# Elastic constant C44, Debye temperature, maximum zone-centre phonon frequency without LO shift and shear modulus of crystals that contain barium

The following table gives calculated values of elastic constant C44, Debye temperature, maximum zone-centre phonon frequency without LO shift and shear modulus for 17 crystals that contain barium. All values were obtained with PET-OMAD-S in UPET 0.3.1.

```
crystal      structure  C44 (GPa)  elastic Debye temperature (K)  max. phonon at Γ, no LO shift (cm⁻¹)  shear modulus (GPa)
Ba2YTaO6         Fm-3m       62.8                          448.4                                805.51                   79
BaPt2      cubic Laves       50.4                          214.9                                168.52                   44
BaAlSiH           P3m1       41.2                          367.5                               1212.07                   37
BaMg2As2         P-3m1       38.1                          306.9                                256.57                   32
BaSrWMoO8          I-4       28.2                          294.2                                903.83                   27
BaSrAlGa3         P3m1       23.4                          261.0                                286.05                   27
BaAgSb        P6_3/mmc       24.2                          210.4                                147.49                   26
Ba3PbO           Pm-3m       25.5                          198.2                                147.58                   24
BaS3           P-42_1m       26.4                          277.7                                460.27                   24
BaSe3          P-42_1m       26.9                          214.5                                244.19                   22
BaLiBi        P6_3/mmc       23.1                          190.1                                315.01                   21
Ba2RuH6          Fm-3m       17.2                          274.8                               1722.40                   20
BaNaP            P-62m       25.1                          241.6                                199.93                   19
Ba3Ge2        P4_32_12       20.6                          175.3                                192.01                   16
BaHI            P4/nmm       18.9                          189.4                                784.89                   16
BaTe         rock salt        9.3                          165.0                                 95.68                   16
Ba5Ge3H         I4/mcm       10.7                          148.9                                704.97                   11
```

The Debye temperature and the shear modulus rise together in most cases, though not in every pair of crystals. One departure concerns Ba2RuH6 and BaAgSb. With a Debye temperature of 274.8 K, Ba2RuH6 exceeds BaAgSb (210.4 K), while its shear modulus, at 20 GPa, is lower than that of BaAgSb, at 26 GPa. Of the crystals listed, Ba2YTaO6 has the highest Debye temperature, at 448.4 K, and Ba5Ge3H the lowest Debye temperature, at 148.9 K.

It should be borne in mind that such calculations cannot show whether every one of these crystals can be synthesised. Some are known only on paper.